**Calculated ionisation energy, minimum direct gap and electron affinity of films with (11-20) faces that contain sulfur**

In this example, 10 films with (11-20) faces that contain sulfur are compared. Their ionisation energy, minimum direct gap and electron affinity were calculated with HSE06@PBE, using GPAW 26.7.0. The structures were not relaxed in these calculations. They had already been relaxed with PBE.

<table>
<tr><th>crystal</th><th>crystal structure</th><th>film</th><th>ionisation energy (eV)</th><th>minimum direct gap (eV)</th><th>electron affinity (eV)</th></tr>
<tr><td>Ga2S3(11-20)</td><td>R-3c</td><td>6.2 Å</td><td>6.87</td><td>2.140</td><td>4.7</td></tr>
<tr><td>CaBe2CS(11-20)</td><td>P3m1</td><td>3.4 Å</td><td>3.27</td><td>1.758</td><td>1.5</td></tr>
<tr><td>Mg2SeS(11-20)</td><td>P3m1</td><td>8.3 Å</td><td>7.05</td><td>4.006</td><td>3.1</td></tr>
<tr><td>MgCdSeS(11-20)</td><td>R3m</td><td>6.3 Å</td><td>6.65</td><td>3.063</td><td>3.6</td></tr>
<tr><td>Zn2SeS(11-20)</td><td>R3m</td><td>3.9 Å</td><td>6.76</td><td>3.648</td><td>3.1</td></tr>
<tr><td>Cd5SeS4(11-20)</td><td>R3m</td><td>8.5 Å</td><td>6.58</td><td>2.389</td><td>4.2</td></tr>
<tr><td>CdS(11-20)</td><td>wurtzite</td><td>6.3 Å</td><td>6.76</td><td>2.870</td><td>3.9</td></tr>
<tr><td>Al2CS(11-20)</td><td>R3m</td><td>13.8 Å</td><td>5.28</td><td>1.708</td><td>3.6</td></tr>
<tr><td>ZnS(11-20)</td><td>P6_3mc</td><td>3.8 Å</td><td>7.08</td><td>4.119</td><td>3.0</td></tr>
<tr><td>NaS(11-20)</td><td>P6_3/mmc</td><td>6.8 Å</td><td>4.83</td><td>2.354</td><td>2.5</td></tr>
</table>

- The highest ionisation energy in the table is found for ZnS(11-20) (7.08 eV), and the lowest ionisation energy for CaBe2CS(11-20) (3.27 eV).
- As a rule, crystals with a larger minimum direct gap are seen to have a higher ionisation energy as well, although there are exceptions.
- An exception to this tendency is formed by MgCdSeS(11-20) and Ga2S3(11-20). The minimum direct gap of MgCdSeS(11-20) is larger (3.063 eV against 2.140 eV), yet its ionisation energy (6.65 eV) is lower than that of Ga2S3(11-20) (6.87 eV).